Computed lattice parameter a, Drude plasma energy, c-axis product of resistivity and mean free path and basal-plane phonon-limited resistivity at 300 K for crystals of the WC type

All values below are calculated results, not measurements: lattice parameter a, Drude plasma energy, c-axis product of resistivity and mean free path and basal-plane phonon-limited resistivity at 300 K of 19 crystals of the WC type, obtained with PBEsol using the unnamed plane-wave code.

```
crystal   a (Å)  Drude plasma energy (eV)  c-axis product of resistivity and mean free path (×10⁻¹⁶ Ω m²)  basal-plane phonon-limited resistivity at 300 K (μΩ cm)
MoN      2.8443                       7.8                                                             4.6                                                     19.7
AlRu     2.8594                       7.2                                                             4.7                                                     21.2
IrRu     2.7061                       8.1                                                             4.8                                                      8.2
PtRu     2.7416                       6.8                                                             5.0                                                     19.2
NbS      3.2648                       6.3                                                             6.0                                                     20.2
VS       3.1068                       4.7                                                             6.6                                                     17.4
ZnPt     2.8374                       7.7                                                             7.1                                                      6.8
VSe      3.2724                       4.1                                                             7.7                                                     23.5
CuAg     2.7504                       8.6                                                             8.3                                                      3.4
GaAg     2.9636                       7.7                                                            10.2                                                      9.9
LiAg     2.8736                       7.5                                                            10.8                                                      5.5
CdPd     2.9635                       6.7                                                            11.1                                                      6.0
InAg     3.1844                       7.5                                                            11.6                                                     11.1
CuPt     2.6968                       6.9                                                            12.3                                                      3.5
MoGe     3.1680                       3.5                                                            13.3                                                     21.0
WSi      3.1073                       3.9                                                            13.7                                                     18.8
WGe      3.1707                       3.6                                                            14.4                                                     22.0
YTe      4.0428                       3.6                                                            15.4                                                     52.9
LiPd     2.7410                       6.3                                                            32.2                                                      2.8
```

The largest lattice parameter a in the table belongs to YTe (4.0428 Å), the smallest to CuPt (2.6968 Å). In most cases, the crystal with the larger lattice parameter a also has the higher basal-plane phonon-limited resistivity at 300 K.

InAg goes against this: its lattice parameter a is larger than that of AlRu (3.1844 Å against 2.8594 Å), yet its basal-plane phonon-limited resistivity at 300 K is lower (11.1 μΩ cm against 21.2 μΩ cm). Splitting the table, the 3 crystals that contain platinum average 2.7586 Å in lattice parameter a, against 3.0637 Å for all others.